Computed values of formation energy, shear modulus, elastic constant C12 and elastic constant C33 for crystals that contain lithium

Listed below are 9 crystals that contain lithium with their formation energy, shear modulus, elastic constant C12 and elastic constant C33, as computed with PET-MAD-S 1.6 in UPET.

```
crystal             formation energy (eV/atom)  shear modulus (GPa)  C12 (GPa)  C33 (GPa)
LiTa2InN4 (I-4m2)                        -0.79                131.7        208        387
LiTa2SbN4 (I-4m2)                        -0.50                 94.3        154        430
LiZnAlF6 (P312)                          -3.31                 49.9         66        152
LiLaCu2P2 (P-3m1)                        -0.91                 45.9         46        144
Li7Ag2N3 (R-3m)                          -0.30                 37.8         36        246
Li2AgHF2 (P-3m1)                         -1.59                 20.3         33        146
LiCdAg2 (P4/mmm)                         -0.14                 19.4         58         80
Ca4Li2CdAg (R-3m)                        -0.19                 16.6         16         55
Cs2LiAlI6 (P4/mmm)                       -1.38                  8.8         12         23
```

The shear modulus ranges from 8.8 GPa for Cs2LiAlI6 to 131.7 GPa for LiTa2InN4. Crystals with a higher elastic constant C12 generally have a higher shear modulus as well. LiCdAg2 and Li7Ag2N3 are one exception. LiCdAg2 has the higher elastic constant C12 of the two, 58 GPa compared with 36 GPa, while its shear modulus, 19.4 GPa, is lower than that of Li7Ag2N3, 37.8 GPa. Among the crystals, the 3 that contain nitrogen average 87.9 GPa in shear modulus, against 26.8 GPa for the remainder.